The elastic constant C12 and mean nearest-neighbour distance of 12 crystals of space group I4/mmm that contain palladium are given in the table below. None of these values is measured: each was calculated with PBEsol in VASP.

```
crystal   C12 (GPa)  mean nearest-neighbour distance (Å)
Li3Pd         21.24                                 2.67
Li2PdH4        5.88                                 1.80
Zr2Pd         98.78                                 2.87
SrPd2Si2      59.00                                 2.62
CuPd3        183.11                                 2.68
Ti3Pd2       134.17                                 2.64
ThAl8Pd4      82.22                                 2.66
SrPd2P2       66.15                                 2.52
PdBi2         62.52                                 2.95
AuPdSn       106.84                                 2.75
ZrPd2Si2     138.45                                 2.47
InCuPd2      130.72                                 2.72
```

The elastic constant C12 is highest for CuPd3, at 183.11 GPa, and lowest for Li2PdH4, at 5.88 GPa. The elastic constant C12 and the mean nearest-neighbour distance do not appear to be related in any obvious way here.